**Computed band gap, density and mean nearest-neighbour distance of crystals that contain sulfur**

The following table summarizes calculated band gap, density and mean nearest-neighbour distance for 13 crystals that contain sulfur. The calculations employed PBEsol as implemented in the unnamed code. The mean atomic mass is fixed by the chemical formula and therefore does not depend on the calculations.

```json
[
  {"crystal": "TiZnCu2S4", "structure": "I-42m", "band gap (eV)": 0.60, "mean atomic mass (u)": 46.1, "density (g/cm³)": 4.2, "mean nearest-neighbour distance (Å)": 2.27},
  {"crystal": "Na2PS3", "structure": "C2/m", "band gap (eV)": 2.66, "mean atomic mass (u)": 28.9, "density (g/cm³)": 2.1, "mean nearest-neighbour distance (Å)": 2.30},
  {"crystal": "MgZn2S3", "structure": "Cmc2_1", "band gap (eV)": 2.45, "mean atomic mass (u)": 41.9, "density (g/cm³)": 3.4, "mean nearest-neighbour distance (Å)": 2.34},
  {"crystal": "Zn2HgS3", "structure": "P1", "band gap (eV)": 0.72, "mean atomic mass (u)": 71.3, "density (g/cm³)": 6.2, "mean nearest-neighbour distance (Å)": 2.35},
  {"crystal": "Ti2S", "structure": "P6_3/mmc", "band gap (eV)": 0.00, "mean atomic mass (u)": 42.6, "density (g/cm³)": 4.6, "mean nearest-neighbour distance (Å)": 2.44},
  {"crystal": "PtTeS", "structure": "Cm", "band gap (eV)": 0.00, "mean atomic mass (u)": 118.2, "density (g/cm³)": 9.1, "mean nearest-neighbour distance (Å)": 2.49},
  {"crystal": "PbSeS", "structure": "P4/nbm", "band gap (eV)": 0.00, "mean atomic mass (u)": 106.1, "density (g/cm³)": 7.2, "mean nearest-neighbour distance (Å)": 2.52},
  {"crystal": "Cd2SeS", "structure": "R3m", "band gap (eV)": 0.63, "mean atomic mass (u)": 84.0, "density (g/cm³)": 5.3, "mean nearest-neighbour distance (Å)": 2.55},
  {"crystal": "Hg6SeS5", "structure": "P-4m2", "band gap (eV)": 0.00, "mean atomic mass (u)": 120.2, "density (g/cm³)": 7.7, "mean nearest-neighbour distance (Å)": 2.56},
  {"crystal": "In2TeS", "structure": "P2_1/m", "band gap (eV)": 0.40, "mean atomic mass (u)": 97.3, "density (g/cm³)": 5.8, "mean nearest-neighbour distance (Å)": 2.75},
  {"crystal": "MgPb2S3", "structure": "P-3m1", "band gap (eV)": 0.32, "mean atomic mass (u)": 89.1, "density (g/cm³)": 6.5, "mean nearest-neighbour distance (Å)": 2.80},
  {"crystal": "LaNd3S4", "structure": "Pm-3m", "band gap (eV)": 0.00, "mean atomic mass (u)": 87.5, "density (g/cm³)": 6.2, "mean nearest-neighbour distance (Å)": 2.86},
  {"crystal": "Pb3Te2S", "structure": "Cmmm", "band gap (eV)": 0.00, "mean atomic mass (u)": 151.5, "density (g/cm³)": 8.1, "mean nearest-neighbour distance (Å)": 3.06}
]
```

The density generally runs counter to the band gap, being lower in crystals whose band gap is larger. This tendency is not without exceptions. Although Zn2HgS3 has the larger band gap (0.72 eV against 0.00 eV for Ti2S), its density of 6.2 g/cm³ is higher than that of Ti2S, 4.6 g/cm³. Crystals that contain zinc, 3 in number, show a mean band gap of 1.26 eV, whereas the others show a mean of 0.40 eV.